## The density of states near the Fermi level, work function, mean nearest-neighbour distance and surface energy of films that contain lanthanum

Each of the 12 films that contain lanthanum in this table comes with its density of states near the Fermi level, work function, mean nearest-neighbour distance and surface energy, as calculated with r2SCAN in VASP.

| crystal | crystal structure | film | DOS within 0.2 eV of the Fermi level (states/eV per atom) | work function (eV) | mean nearest-neighbour distance (Å) | surface energy (J/m²) |
|---|---|---|---|---|---|---|
| LaC2(110) | I4/mmm | 5.5 Å | 0.28 | 2.072 | 1.742 | 0.67 |
| LaSi(001) | Pnma | 9.0 Å | 0.78 | 3.233 | 2.777 | 1.16 |
| LaScGe(100) | I4/mmm | 6.5 Å | 1.53 | 3.203 | 2.961 | 1.25 |
| LaAu2(10-11) | P6/mmm | 8.1 Å | 0.73 | 3.254 | 2.870 | 0.79 |
| LaInPt(10-10) | P-62m | 6.6 Å | 0.78 | 2.638 | 2.875 | 1.15 |
| LaRhGe3(100) | I4mm | 4.4 Å | 0.64 | 4.240 | 2.611 | 1.07 |
| LaNi2Ge2(100) | I4/mmm | 4.2 Å | 0.80 | 3.882 | 2.411 | 1.33 |
| LaGa2(001) | Imma | 4.2 Å | 0.96 | 2.877 | 2.769 | 1.16 |
| La2InNi2(100) | P4/mbm | 11.3 Å | 0.77 | 2.576 | 2.692 | 1.13 |
| LaPd2Sb2(100) | P4/nmm | 7.0 Å | 0.48 | 4.121 | 2.757 | 0.84 |
| LaBi(001) | rock salt | 13.1 Å | 0.06 | 3.773 | 3.285 | 0.51 |
| LaAu(010) | Cmcm | 17.0 Å | 0.86 | 2.729 | 3.141 | 0.79 |

Sorting the crystals by work function does not bring any clear order to their densities of states near the Fermi level. Split the table in two. The 3 crystals that contain germanium average 3.775 eV in work function, the others 3.030 eV.